# Computed elastic constant C44, elastic constant C13 and elastic constant C33 for crystals that contain sodium

Calculated values of elastic constant C44, elastic constant C13 and elastic constant C33 for 16 crystals that contain sodium are collected in the table. All calculations used PBEsol and were run in VASP 6.6.1.

| crystal | structure | C44 (GPa) | C13 (GPa) | C33 (GPa) |
|---|---|---|---|---|
| NaMoO2 | R-3m | 93 | 85.79 | 293.40 |
| NaTaO2 | P6_3/mmc | 81 | 58.50 | 260.48 |
| NaSbN2 | I-42d | 50 | 55.47 | 61.52 |
| NaInO | P4/mmm | 38 | 22.52 | 234.10 |
| NaNbSe2 | P6_3/mmc | 37 | 35.95 | 114.36 |
| NaScSe2 | R-3m | 27 | 25.78 | 70.11 |
| NaCuSe | P4/nmm | 22 | 30.49 | 68.07 |
| NaSbTe2 | R-3m | 18 | 20.28 | 40.75 |
| Na2Li2TeSe | R3m | 13 | 18.88 | 40.83 |
| Na2SnAs2S6 | P-3 | 11 | 15.18 | 44.40 |
| Cs2NaBr3 | P-3m1 | 11 | 12.16 | 24.10 |
| Na2PtH4 | I4/mmm | 10 | 13.18 | 48.50 |
| NaFe2Sb2 | I4/mmm | 10 | 29.88 | 66.70 |
| NaAuTe | P6_3/mmc | 6 | 12.57 | 25.26 |
| Na2TlAgO2 | I4mm | 3 | 29.71 | 48.20 |
| KNa2AgO2 | I4mm | 1 | 33.97 | 61.30 |

Among these crystals, the elastic constant C33 is highest for NaMoO2 (293.40 GPa) and lowest for Cs2NaBr3 (24.10 GPa). Ordered by elastic constant C33, the crystals fall roughly into the same order of elastic constant C13.

The trend does not hold for NaInO relative to NaSbN2. The elastic constant C33 is higher for NaInO (234.10 GPa) than for NaSbN2 (61.52 GPa), while the elastic constant C13 is lower for NaInO (22.52 GPa) than for NaSbN2 (55.47 GPa). A mean elastic constant C33 of 179.50 GPa is found for the 5 crystals that contain oxygen, compared with 54.96 GPa for all others. Some of the crystals considered exist only on paper, and calculations of this kind cannot show whether all of them can be made.